# Density of states near the Fermi level and surface energy in films with (110) faces

For 9 films with (110) faces, the density of states near the Fermi level and surface energy given below were obtained from PBE calculations performed in FLEUR MaX-R8.1.

```
crystal       crystal structure    film  DOS within 0.2 eV of the Fermi level (states/eV per atom)  surface energy (J/m²)
TiRu(110)             CsCl type   8.7 Å                                                        0.7                  2.569
AlCo(110)             CsCl type  18.1 Å                                                        0.5                  2.123
TiTa(110)             CsCl type  11.6 Å                                                        1.8                  1.956
Pd(110)                     fcc   4.2 Å                                                        2.7                  1.613
ScAg(110)             CsCl type   4.9 Å                                                        1.3                  1.109
LiMg2Ag(110)            Heusler   7.1 Å                                                        0.5                  0.793
LiAg(110)             CsCl type  13.5 Å                                                        0.3                  0.603
LiInO(110)               P4/mmm   8.6 Å                                                        0.2                  0.373
KNaAu2(110)              P4/mmm  10.7 Å                                                        0.2                  0.217
```

Across the table, surface energy and density of states near the Fermi level tend to increase together: crystals with a higher surface energy mostly have a higher density of states near the Fermi level. TiRu(110) and Pd(110) run counter to this trend. The surface energy is 2.569 J/m² for TiRu(110) and 1.613 J/m² for Pd(110), whereas the density of states near the Fermi level is 0.7 states/eV per atom and 2.7 states/eV per atom, so that the density of states near the Fermi level of TiRu(110) is lower despite its higher surface energy. Among the entries, the highest surface energy belongs to TiRu(110), at 2.569 J/m², and the lowest to KNaAu2(110), at 0.217 J/m². A mean surface energy of 0.590 J/m² is found for the 3 crystals that contain lithium, against 1.598 J/m² for the rest.